# Calculated volume per atom, density and band gap of crystals of space group P6_3/mmc that contain sulfur

We used the unnamed code with r2SCAN to calculate the volume per atom, density and band gap of 8 crystals of space group P6_3/mmc that contain sulfur. The table shows the values. Unlike the other columns, the mean atomic mass comes from the formula, not from the calculations.

\begin{tabular}{lrrrr}
\hline
crystal & volume per atom (Å³) & density (g/cm³) & band gap (eV) & mean atomic mass (u) \\
\hline
SiS3 & 18.10 & 2.8 & 0.00 & 31.1 \\
MoS2 & 18.99 & 4.7 & 1.16 & 53.4 \\
Hf2S & 19.38 & 11.1 & 0.00 & 129.7 \\
ZnS & 19.85 & 4.1 & 1.95 & 48.7 \\
MgS & 21.11 & 2.2 & 3.65 & 28.2 \\
GaS & 22.55 & 3.7 & 2.12 & 50.9 \\
CdS & 24.19 & 5.0 & 1.48 & 72.2 \\
BaS & 40.03 & 3.5 & 2.90 & 84.7 \\
\hline
\end{tabular}

The volume per atom tends to be larger in crystals whose band gap is larger. An exception is MgS. Its band gap is larger than that of CdS (3.65 eV against 1.48 eV), but its volume per atom is smaller: 21.11 Å³ against 24.19 Å³.